Here are minimum direct gap, electron affinity and ionisation energy for 13 sheets that contain tin. The calculations used PBE+D3(BJ) and were carried out in VASP.

| crystal | form | minimum direct gap (eV) | electron affinity (eV) | ionisation energy (eV) |
|---|---|---|---|---|
| Pt4SnSe10 | single layer | 1.09 | 4.395 | 5.380 |
| ZrPtSn2Se8 | single layer | 0.34 | 5.400 | 5.682 |
| HfSn2Se5S | single layer | 0.84 | 5.457 | 5.827 |
| SnO2 | parallel, O over a deeper O | 2.60 | 6.006 | 8.289 |
| Sn2BrN | 2 layers | 0.53 | 4.898 | 5.280 |
| SnS2 | turned 180°, S over Sn | 1.67 | 5.274 | 6.721 |
| SnP2S6 | 2 layers | 1.31 | 4.935 | 6.200 |
| ZrSn2S6 | single layer | 1.40 | 5.619 | 6.588 |
| SnS | single layer | 1.32 | 3.537 | 4.600 |
| ZrHfSn2S8 | 2 layers | 1.50 | 5.330 | 6.566 |
| HfSn2Se6 | single layer | 0.85 | 5.511 | 5.811 |
| TiPtSnSe6 | single layer | 0.54 | 4.835 | 5.305 |
| TiSnF8 | single layer | 3.90 | 6.809 | 10.709 |

The ionisation energies mostly follow the electron affinities. A crystal with a larger electron affinity usually has a higher ionisation energy. Compare HfSn2Se6 with SnS2. The electron affinity of HfSn2Se6, 5.511 eV, is larger than the 5.274 eV of SnS2. The ionisation energy of HfSn2Se6, 5.811 eV, is lower than the 6.721 eV of SnS2. This goes against the tendency. The electron affinity ranges from 3.537 eV for SnS to 6.809 eV for TiSnF8.